## Table of density of states near the Fermi level, mean nearest-neighbour distance and Fermi velocity for crystals of space group P4/mmm

Each row of the table is one of 14 crystals of space group P4/mmm. The columns hold density of states near the Fermi level, mean nearest-neighbour distance and Fermi velocity. These were obtained from calculations with AM05 in VASP 6.6.1.

| crystal | DOS within 0.2 eV of the Fermi level (states/eV per atom) | mean nearest-neighbour distance (Å) | mean Fermi velocity (×10⁵ m/s) |
|---|---|---|---|
| MgIn | 0.393 | 3.145 | 12.648 |
| In2Cu | 0.344 | 2.725 | 11.589 |
| In2Ir | 0.291 | 2.782 | 8.134 |
| TiTaN2 | 0.445 | 2.141 | 8.089 |
| In2Ni | 0.504 | 2.654 | 7.303 |
| In2Rh | 0.483 | 2.728 | 7.193 |
| HfNbC2 | 0.295 | 2.250 | 7.071 |
| TiWN2 | 0.502 | 2.118 | 6.506 |
| Ga2NiPt | 0.456 | 2.548 | 6.418 |
| TaNb | 1.151 | 2.736 | 5.622 |
| Li3Sb | 0.461 | 2.936 | 5.608 |
| In2Co | 0.679 | 2.641 | 4.772 |
| TaAlPt2 | 0.649 | 2.680 | 4.566 |
| Ti2ZnPd | 1.043 | 2.695 | 2.701 |

Crystals with a higher Fermi velocity mostly have a lower density of states near the Fermi level. Compare In2Ni with Ga2NiPt. The Fermi velocity is 7.303 ×10⁵ m/s for In2Ni and 6.418 ×10⁵ m/s for Ga2NiPt, so it is higher for In2Ni. The density of states near the Fermi level is 0.504 states/eV per atom for In2Ni and 0.456 states/eV per atom for Ga2NiPt, which is higher for In2Ni.